## Computed minimum direct gap and volume per atom: crystals that contain titanium

For 11 crystals that contain titanium, minimum direct gap and volume per atom were calculated with r2SCAN+D3(BJ)-ATM, using the unnamed code. Unlike the other columns, mean atomic mass needs no calculation beyond the formula.

| crystal | mean atomic mass (u) | minimum direct gap (eV) | volume per atom (Å³) |
|---|---|---|---|
| HfTiO4 (I-4m2) | 48.39 | 2.9 | 12.6 |
| HfTiSi2S8 (I-4m2) | 44.92 | 1.3 | 19.9 |
| HfTiO4 (I4_1md) | 48.39 | 2.9 | 11.4 |
| Ti4BrN4Cl3 (Fmm2) | 36.15 | 0.9 | 17.2 |
| ZrHfTi2O8 (Cm) | 41.12 | 3.9 | 13.2 |
| TiO2 (P2_1/c) | 26.62 | 2.7 | 9.6 |
| TiSiC2 (R3m) | 24.99 | 1.7 | 11.6 |
| TiSnO4 (I-4m2) | 38.43 | 3.1 | 12.6 |
| Ba2ZrTiO6 (P4/mmm) | 50.97 | 2.8 | 13.7 |
| Sr2CaTi3O9 (P4/mmm) | 33.53 | 2.7 | 11.7 |
| HfTiO4 (P4/mmm) | 48.39 | 1.8 | 10.0 |

The volume per atom does not follow the mean atomic mass in any clear way here. Split by whether they contain oxygen, the crystals give mean volume per atom values of 11.8 Å³ (8 crystals) and 16.2 Å³ (the rest). The volume per atom is largest for HfTiSi2S8, at 19.9 Å³, and smallest for TiO2, at 9.6 Å³.